Bulk modulus, minimum optical phonon frequency and mean nearest-neighbour distance for a set of crystals that contain silver

The following table collects calculated values of the bulk modulus, minimum optical phonon frequency and mean nearest-neighbour distance for 14 crystals that contain silver. Each value was obtained with EAM, as implemented in LAMMPS.

| crystal | bulk modulus (GPa) | min. optical phonon at Γ (cm⁻¹) | mean nearest-neighbour distance (Å) |
|---|---|---|---|
| Ni2AgAu (P2/m) | 140.8 | 46 | 2.692 |
| Al7Ag (P-6m2) | 88.0 | 33 | 2.835 |
| CoAg (P4/nmm) | 135.4 | 94 | 2.587 |
| CoCuAg2 (P4/mmm) | 134.9 | 92 | 2.720 |
| Fe2Co3Ag3 (Pmmm) | 139.6 | 99 | 2.623 |
| Ag3Au2Pd3 (P4mm) | 143.1 | 70 | 2.788 |
| Mg3Ag13 (P4mm) | 88.5 | 38 | 2.913 |
| TiAgPd2 (Pmmn) | 143.6 | 73 | 2.807 |
| Fe2Ag3Pd3 (P4mm) | 143.5 | 90 | 2.720 |
| Co3Ni4Ag (P2/m) | 147.3 | 97 | 2.512 |
| Ag5Pt3 (Pm) | 134.7 | 59 | 2.730 |
| CoCuAg2 (Ama2) | 124.7 | 67 | 2.654 |
| Zr4CoAg (I422) | 115.0 | 75 | 2.788 |
| Ni2AgAu (C2/m) | 136.6 | 91 | 2.675 |

The mean nearest-neighbour distance ranges from 2.512 Å for Co3Ni4Ag to 2.913 Å for Mg3Ag13. Where the minimum optical phonon frequency is higher, the mean nearest-neighbour distance is mostly smaller. The tendency does not hold for Zr4CoAg and Ni2AgAu (P2/m): Zr4CoAg has the higher minimum optical phonon frequency, 75 cm⁻¹ against 46 cm⁻¹, but a larger mean nearest-neighbour distance, 2.788 Å against 2.692 Å.